Values of surface energy, minimum direct gap and mean nearest-neighbour distance for 10 films that contain fluorine follow. They were calculated with PBEsol in the unnamed plane-wave code.

\begin{tabular}{lrrrrr}
\hline
crystal & crystal structure & film & surface energy (J/m²) & minimum direct gap (eV) & mean nearest-neighbour distance (Å) \\
\hline
Cs2SiF6(110) & Fm-3m & 6.3 Å & 0.15 & 6.53 & 1.99 \\
KYF4(11-20) & R-3m & 10.1 Å & 0.44 & 6.51 & 2.25 \\
CaF2(311) & fluorite & 16.3 Å & 0.99 & 6.00 & 2.26 \\
NaMgF3(001) & Pnma & 5.4 Å & 0.62 & 5.67 & 2.00 \\
RbSbF6(11-20) & R-3 & 15.5 Å & 0.08 & 5.09 & 2.03 \\
K2TiF6(10-10) & P-3m1 & 14.8 Å & 0.19 & 4.97 & 2.07 \\
KSrCO3F(11-20) & P-6m2 & 7.8 Å & 0.46 & 3.65 & 1.82 \\
PbClF(100) & P4/nmm & 6.1 Å & 0.38 & 3.48 & 2.58 \\
InF3(11-20) & R-3c & 8.1 Å & 0.71 & 3.12 & 2.02 \\
BaNiF6(11-20) & R-3m & 3.7 Å & 0.25 & 1.40 & 1.90 \\
\hline
\end{tabular}

The minimum direct gap ranges from 1.40 eV for BaNiF6(11-20) to 6.53 eV for Cs2SiF6(110). No clear link between minimum direct gap and mean nearest-neighbour distance appears in these data.